## Computed density and mean nearest-neighbour distance for crystals of space group P6_222

The density and mean nearest-neighbour distance shown here for 9 crystals of space group P6_222 come from SevenNet-0 calculations run in SevenNet. No calculation is needed for the mean atomic mass, since the formula fixes it.

| crystal | mean atomic mass (u) | density (g/cm³) | mean nearest-neighbour distance (Å) |
|---|---|---|---|
| TiO2 | 27 | 2.195 | 1.8230 |
| GeO2 | 35 | 3.454 | 1.7476 |
| Al2W | 79 | 8.503 | 2.6507 |
| SnO2 | 50 | 3.567 | 1.9452 |
| MoSi2 | 51 | 6.210 | 2.5436 |
| SiO2 | 20 | 2.372 | 1.6226 |
| CrSi2 | 36 | 5.035 | 2.4716 |
| WSi2 | 80 | 9.723 | 2.5744 |
| Mg2Ni | 36 | 3.478 | 2.6413 |

At 2.6507 Å, the mean nearest-neighbour distance of Al2W is the largest mean nearest-neighbour distance here. The smallest mean nearest-neighbour distance is that of SiO2, at 1.6226 Å. The mean atomic mass and the mean nearest-neighbour distance mostly move together, so a higher mean atomic mass usually means a larger mean nearest-neighbour distance. MoSi2 doesn't follow this tendency: its mean atomic mass is higher than that of Mg2Ni (51 u against 36 u), yet its mean nearest-neighbour distance is smaller (2.5436 Å against 2.6413 Å). Here the mean nearest-neighbour distance rises steadily as one element moves down its group: SiO2 1.6226 Å, GeO2 1.7476 Å, SnO2 1.9452 Å. With a mean atomic mass of 50 u for SnO2 and 51 u for MoSi2, the two are almost level, yet their values of mean nearest-neighbour distance differ clearly, at 1.9452 Å and 2.5436 Å.